# The band gaps of crystals of four elements

I used the unnamed code with HSE06 to calculate the band gaps for 9 crystals of four elements. The table gives the values I obtained. The atomic positions and cell shapes come from a relaxation that I had done before with r2SCAN. The mean atomic mass follows from the formula of each crystal and was not obtained from the calculations.

```
crystal              mean atomic mass (u)  band gap (eV)
ScAl2InO6 (Cm)                       31.0            5.0
Zn2AlAgS4 (I-42m)                    49.2            3.1
Na2CoSnO4 (C2/m)                     36.0            3.0
Cd2SiGeN4 (I-4)                      47.7            2.5
ScPSe2S2 (C2)                        49.7            1.9
Cu2ZnSnS4 (I-4)                      54.9            1.3
InCuSeS (P1)                         72.3            0.4
Ag2AuPdSn2 (P4/nmm)                 126.1            0.0
TiVIrMo (F-43m)                      96.7            0.0
```

As far as I can see, the mean atomic mass tends to be lower where the band gap is larger, with some exceptions. An example that breaks the pattern is Zn2AlAgS4 compared with Na2CoSnO4. Its band gap (3.1 eV) is larger than that of Na2CoSnO4 (3.0 eV), and still its mean atomic mass (49.2 u) is higher than the 36.0 u of Na2CoSnO4.